Results for crystals of three elements: formation energy, density and volume per atom

The table lists formation energy, density and volume per atom for 12 crystals of three elements. We compute all values with PBEsol in VASP 6.6.1.

| crystal | structure | formation energy (eV/atom) | density (g/cm³) | volume per atom (Å³) |
|---|---|---|---|---|
| VMoN2 | R-3m | -0.7367 | 7.908 | 9.182 |
| TaAlO4 | Pc | -3.0065 | 7.731 | 9.734 |
| Ta2NbC3 | I4/mmm | -0.6647 | 12.368 | 10.983 |
| Zn4CdO5 | R3m | -1.3611 | 5.970 | 12.626 |
| HfNiSi2 | Pmm2 | -0.5053 | 8.415 | 14.472 |
| Ti2SiGe3 | P2/c | -0.5413 | 6.277 | 15.066 |
| MgHf2Nb | Pmm2 | 0.1990 | 9.787 | 20.113 |
| TiSnSe | P3m1 | -0.6074 | 6.683 | 20.338 |
| Au2GeS3 | Cc | -0.0722 | 7.222 | 21.566 |
| Ga4In3As7 | R3m | -0.2341 | 5.430 | 25.073 |
| NaAlPb | P4/nmm | -0.0363 | 5.452 | 26.107 |
| GaIn7As8 | Pmm2 | -0.1995 | 5.551 | 27.534 |

The table shows the volume per atom mostly running against the density: higher density, smaller volume per atom. Compare MgHf2Nb with TaAlO4: the density of MgHf2Nb is higher (9.787 g/cm³ against 7.731 g/cm³), and still its volume per atom is larger, at 20.113 Å³ against 9.734 Å³. MgHf2Nb is the denser of the two although it has the larger volume per atom. Its atoms are heavier on average, 118.55 u against 45.32 u for TaAlO4, and since density is the mean atomic mass over the volume per atom, that accounts for it. Among these crystals, Ta2NbC3 shows the highest density (12.368 g/cm³), while Ga4In3As7 shows the lowest (5.430 g/cm³).